**Crystals that contain silicon: bulk modulus, shear modulus, density and elastic constant C11**

The data cover 9 crystals that contain silicon. Their bulk modulus, shear modulus, density and elastic constant C11 were computed in MACE 0.3.16 at the MACE-MPA-0 level.

| crystal | structure | bulk modulus (GPa) | shear modulus (GPa) | density (g/cm³) | C11 (GPa) |
|---|---|---|---|---|---|
| LiInSi | half-Heusler | 51.72 | 27.1 | 4.07 | 84 |
| TiWSi2 | P-6m2 | 136.55 | 38.2 | 8.16 | 143 |
| NiPtSi | P-62m | 198.97 | 41.2 | 11.74 | 267 |
| Ni4SiGe3 | I4mm | 141.40 | 42.8 | 7.79 | 218 |
| Si5Ge9 | R3m | 75.69 | 43.0 | 4.24 | 142 |
| AlNi2Si | P4/mmm | 181.16 | 44.1 | 6.24 | 286 |
| Fe3Si | Cu3Au type | 172.55 | 58.0 | 7.22 | 190 |
| Co3RuSi3Ge | R3 | 212.24 | 110.9 | 7.65 | 351 |
| RuSi | CsCl type | 308.41 | 119.2 | 8.50 | 549 |

- Crystals with a higher bulk modulus mostly have a higher elastic constant C11 as well. This is a tendency, and exceptions occur.
- Against the trend, the elastic constant C11 of NiPtSi is lower than that of AlNi2Si, at 267 GPa against 286 GPa. This holds although the bulk modulus of NiPtSi is higher, at 198.97 GPa against 181.16 GPa.
- Among these crystals, the elastic constant C11 is highest for RuSi (549 GPa). It is lowest for LiInSi (84 GPa).